### Computed density of states at the Fermi level and formation energy in crystals of two elements

The table below lists the density of states at the Fermi level and formation energy of 18 crystals of two elements, all calculated with LDA in VASP.

```
crystal,structure,DOS at the Fermi level (states/eV per atom),formation energy (eV/atom)
AgW,Cmme,0.45,0.3038
GeSb,P4/mmm,0.50,0.2002
CdNi,WC type,0.75,0.1769
GeSb,NiAs type,0.41,0.1327
NiCu,Cmmm,0.74,0.0543
InBi,zinc blende,0.09,0.0429
Mg3Al4,C2/m,0.39,0.0185
NiPt,WC type,1.77,0.0144
NiCu,R-3m,0.74,-0.0019
InBi,Pmmn,0.43,-0.0094
FeNi,P4/mmm,0.69,-0.0311
AgAu,WC type,0.30,-0.0325
AgPd,WC type,0.45,-0.0432
IrW,P4/nmm,0.64,-0.1031
PtW,P4/nmm,0.52,-0.2176
Mn3Pt,P6_3/mmc,0.49,-0.2445
LuSe,wurtzite,1.42,-1.1642
LuSe,NiAs type,0.71,-1.6944
```

Knowing the formation energy of a crystal in this set says little about its density of states at the Fermi level. In terms of density of states at the Fermi level, the table spans from InBi (zinc blende), at 0.09 states/eV per atom, up to NiPt, at 1.77 states/eV per atom. The 5 crystals that contain nickel have a mean density of states at the Fermi level of 0.94 states/eV per atom, compared with 0.52 states/eV per atom for the rest.